Using CP2K 2026.2 with PBE+D3(BJ), we computed the electron affinity and minimum direct gap of 9 films with (11-20) faces. The results are listed in the table. Before these calculations, all structures had been relaxed with LDA.

```
crystal           crystal structure   film  electron affinity (eV)  minimum direct gap (eV)
Hg3TeS2(11-20)                 P3m1  8.5 Å                     4.4                     0.74
ZnSiN2(11-20)                   R3m  7.6 Å                     4.2                     1.22
Hg2TeSe(11-20)                 P3m1  6.6 Å                     4.1                     1.15
GaInSb2(11-20)                  R3m  4.4 Å                     3.8                     1.35
Al4C3(11-20)                   R-3m  8.3 Å                     3.7                     1.18
Cd2TeS(11-20)                  P3m1  6.5 Å                     3.6                     1.94
LiBSe2(11-20)                  P3m1  7.0 Å                     3.4                     1.45
ZnTe(11-20)                wurtzite  6.4 Å                     3.2                     2.37
La2AlGaO6(11-20)                R-3  8.1 Å                     2.9                     3.40
```

The minimum direct gap ranged from 0.74 eV for Hg3TeS2(11-20) to 3.40 eV for La2AlGaO6(11-20). I found that a larger electron affinity usually went together with a smaller minimum direct gap. The trend was broken by ZnSiN2(11-20) and Hg2TeSe(11-20): although the electron affinity of ZnSiN2(11-20) (4.2 eV) was larger than that of Hg2TeSe(11-20) (4.1 eV), its minimum direct gap (1.22 eV) was larger than that of Hg2TeSe(11-20) (1.15 eV).